The table below lists the volume per atom, Young's modulus and longitudinal speed of sound of 12 crystals that contain hafnium, as calculated with MACE-MPA-0+D3(BJ) in MACE 0.3.16.

```
crystal,structure,volume per atom (Å³),Young's modulus (GPa),longitudinal speed of sound (km/s)
HfO2,fluorite,10.72,306.09,6.19
BaSr2Hf3O9,P4/mmm,14.19,252.73,6.25
HfCd2GeO6,R3,11.62,214.78,5.87
Hf3Si3N8,R3,11.32,213.82,6.04
ZrHfGe2O8,I-4m2,11.87,209.55,6.99
Mg4HfSiO8,F-43m,10.57,187.77,7.23
Hf4Ti2SiGeO16,P-4m2,11.77,182.17,6.64
Zr3Hf3S2N6O,Cm,13.29,177.83,5.64
BaHfAs2O8,P-3m1,16.49,90.73,4.75
MgSc4HfIn2O12,C2,14.16,66.43,5.50
LiHf2BiO6,C2/m,15.26,58.64,3.00
HfSi2GeO8,C2,15.98,41.80,3.35
```

A higher longitudinal speed of sound is, for the most part, accompanied by a smaller volume per atom. This does not hold for BaSr2Hf3O9 and HfCd2GeO6. The longitudinal speed of sound is 6.25 km/s for BaSr2Hf3O9 and 5.87 km/s for HfCd2GeO6, while the volume per atom is 14.19 Å³ and 11.62 Å³, so the volume per atom of BaSr2Hf3O9 is larger.